The table lists the electron affinity and minimum direct gap of 11 films that contain tellurium, calculated with r2SCAN in VASP 6.6.1. Prior to these calculations, all structures were relaxed using PBEsol.

| crystal | crystal structure | film | electron affinity (eV) | minimum direct gap (eV) |
|---|---|---|---|---|
| Nb2Te3(010) | C2/m | 3.6 Å | 4.5 | 0.339 |
| CuBiTeO(100) | P4/nmm | 8.0 Å | 3.6 | 0.446 |
| Sc2GeTe3Se(100) | Imm2 | 8.6 Å | 4.1 | 0.620 |
| GaCuTe2(110) | I-42d | 6.4 Å | 4.7 | 0.740 |
| Ge4Te2SeS(010) | Cm | 10.0 Å | 4.1 | 0.878 |
| Pb3TeSeS(110) | I4mm | 9.3 Å | 3.6 | 0.905 |
| MgZnHg3Te5(100) | Imm2 | 4.5 Å | 3.6 | 1.805 |
| MgCd4Te3Se2(100) | I-4m2 | 4.5 Å | 3.3 | 2.254 |
| MgCdTeS(11-20) | R3m | 8.6 Å | 3.7 | 2.340 |
| MgCdTe2(110) | I-42d | 9.1 Å | 3.3 | 2.526 |
| TeO2(001) | P4_12_12 | 9.3 Å | 2.8 | 2.901 |

In terms of electron affinity, GaCuTe2(110) (4.7 eV) and TeO2(001) (2.8 eV) mark the two ends of the range. A larger electron affinity is, for the most part, accompanied by a smaller minimum direct gap. Ge4Te2SeS(010) and CuBiTeO(100) run against this tendency. The electron affinity of Ge4Te2SeS(010) is larger (4.1 eV against 3.6 eV), yet its minimum direct gap is larger (0.878 eV against 0.446 eV). A further exception concerns MgCdTeS(11-20) and Pb3TeSeS(110). MgCdTeS(11-20) has the larger electron affinity (3.7 eV against 3.6 eV), yet its minimum direct gap (2.340 eV) is larger than that of Pb3TeSeS(110) (0.905 eV).